**The net spin moments per atom of crystals of four elements**

We calculated the net spin moments per atom of 10 crystals of four elements. The method was LDA, and the program was VASP 6.6.1. The results fill the table below. The structures themselves were not relaxed here. That was done before, with rVV10. The mean atomic mass is simply worked out from the chemical formula, not from the calculations.

\begin{tabular}{lrr}
\hline
crystal & mean atomic mass (u) & net moment per atom (μB) \\
\hline
VGe2SbS5 (P3m1) & 53 & 0.22 \\
VGe2BiS5 (P3m1) & 63 & 0.22 \\
VSnAs2Cl2 (P2/m) & 65 & 0.08 \\
Zr2MoSnTe8 (P2/m) & 118 & 0.00 \\
PtReW2S8 (P3m1) & 84 & 0.00 \\
CrCoS2Br2 (Pmm2) & 56 & 0.49 \\
HfVPd3Te10 (Cm) & 122 & 0.05 \\
CoC2S2N2 (C2/m) & 25 & 0.14 \\
Re3WTe6Se2 (P3m1) & 139 & 0.08 \\
CrGaS2Br2 (Pmm2) & 58 & 0.50 \\
\hline
\end{tabular}

6 crystals in the table contain sulfur. Their mean net spin moment per atom is 0.26 μB. For the rest, it is 0.05 μB. Crystals with a larger net spin moment per atom mostly have a lower mean atomic mass. The rule is not strict, though. Not every crystal fits. Re3WTe6Se2 has a larger net spin moment per atom than PtReW2S8, 0.08 μB against 0.00 μB. Yet its mean atomic mass is higher, 139 u against 84 u.